# Calculated maximum atomic spin moment and maximum gap near the Fermi level for point defects in crystals that contain germanium

We calculate the maximum atomic spin moment and maximum gap near the Fermi level of 6 point defects in crystals that contain germanium with LDA, using GPAW, and collect the results below. The crystal structures come from an earlier relaxation with PBE.

| crystal | crystal structure | defect | max. spin moment of an atom (μB) | max. gap near the Fermi level (eV) |
|---|---|---|---|---|
| SiGeO4 | Cc | 25% Al | 0.13 | 3.9 |
| Si5GeN8 | I-4 | Si vacancy (site 1 of 2), cell of 27 atoms | 0.25 | 3.0 |
| Ge2SiN4 | I-42d | Si vacancy, cell of 27 atoms | 0.25 | 1.7 |
| Si3Ge3N8 | P-6 | 6.25% C | 0.23 | 1.6 |
| Li2GeTeO6 | R3 | Te vacancy, cell of 39 atoms | 0.45 | 1.3 |
| K2GeAs2 | Ibam | Sn-doped, cell of 30 atoms | 0.16 | 0.4 |

The Te vacancy in Li2GeTeO6 tops the table in maximum atomic spin moment with 0.45 μB. SiGeO4 with 25% Al sits at the bottom with 0.13 μB. We see no clear trend linking the maximum gap near the Fermi level to the maximum atomic spin moment in these data.